In this section we look at 11 crystals that contain bismuth, whose band gaps were calculated with LAK in VASP and are given in the table below. Before these calculations were made, the crystal structures had been relaxed with a different method, PBEsol. The mean atomic mass in the table is not a result of the calculations but follows directly from the formula.

| crystal | band gap (eV) | mean atomic mass (u) |
|---|---|---|
| Cs4NiPdBi4 (C2/m) | 0.4 | 153 |
| TaNb2BiO10 (P-4) | 1.0 | 53 |
| LaAl2BiO6 (P4/nbm) | 3.6 | 50 |
| ScAl2BiO6 (R3) | 3.7 | 40 |
| AgBiTe2 (R-3m) | 0.0 | 143 |
| Cs2HgBiF6 (Fm-3m) | 0.0 | 79 |
| Al3BiO6 (R3) | 3.4 | 39 |
| Ba2IrBiO6 (Fm-3m) | 0.0 | 77 |
| YBi2 (Cmce) | 0.0 | 169 |
| Sc3BiO6 (R3) | 3.6 | 44 |
| CuBiO2 (P2_1/m) | 1.1 | 76 |

The table suggests that the band gap generally runs against the mean atomic mass: crystals whose mean atomic mass is higher mostly have a band gap that is smaller. The tendency does not hold for Cs4NiPdBi4 and Ba2IrBiO6. With a higher mean atomic mass (153 u against 77 u), Cs4NiPdBi4 still has a larger band gap (0.4 eV against 0.0 eV). Among the crystals, 3 contain aluminium. Their band gap averages 3.6 eV, and that of the others averages 0.8 eV.